In the table below, 17 films with (11-20) faces are listed together with their band gap and ionisation energy, which were calculated with HSEsol using VASP. Prior to these calculations, all structures were relaxed with PBE.

| crystal | crystal structure | film | band gap (eV) | ionisation energy (eV) |
|---|---|---|---|---|
| GaAlAs2(11-20) | R3m | 8.1 Å | 1.7 | 5.64 |
| Hg2SeS(11-20) | P3m1 | 4.3 Å | 2.2 | 6.24 |
| MgZnSeS(11-20) | P3m1 | 6.1 Å | 3.6 | 6.73 |
| Al3As2P(11-20) | P3m1 | 8.0 Å | 1.9 | 6.00 |
| AlGaSbAs(11-20) | P3m1 | 8.5 Å | 1.7 | 5.52 |
| Y3C2I(11-20) | P-3m1 | 3.7 Å | 0.4 | 2.36 |
| HgZnTe2(11-20) | P3m1 | 4.5 Å | 2.7 | 6.05 |
| Al2AsP(11-20) | R3m | 9.9 Å | 1.5 | 5.98 |
| GeTe(11-20) | R3m | 6.3 Å | 1.0 | 5.35 |
| Pb2TeSe(11-20) | R-3m | 4.5 Å | 1.9 | 5.30 |
| BaYbPBr(11-20) | R3m | 8.9 Å | 1.8 | 3.85 |
| AlInSbP(11-20) | P3m1 | 8.6 Å | 1.8 | 5.58 |
| BN(11-20) | wurtzite | 5.1 Å | 5.3 | 7.50 |
| HgCdSe2(11-20) | P3m1 | 8.8 Å | 1.8 | 6.29 |
| Al2SbAs(11-20) | P3m1 | 4.2 Å | 2.3 | 5.94 |
| ZnSnAs2(11-20) | P3m1 | 8.4 Å | 1.0 | 5.41 |
| Cd2SeS(11-20) | P3m1 | 8.6 Å | 2.5 | 6.65 |

The smallest band gap is obtained for Y3C2I(11-20), with 0.4 eV, and the largest for BN(11-20), with 5.3 eV. As a rule, the crystals with the higher ionisation energy are also those with the larger band gap. Al2AsP(11-20) and Pb2TeSe(11-20) run against this tendency. Although Al2AsP(11-20) has the higher ionisation energy (5.98 eV, compared with 5.30 eV for Pb2TeSe(11-20)), its band gap of 1.5 eV is smaller than the 1.9 eV of Pb2TeSe(11-20).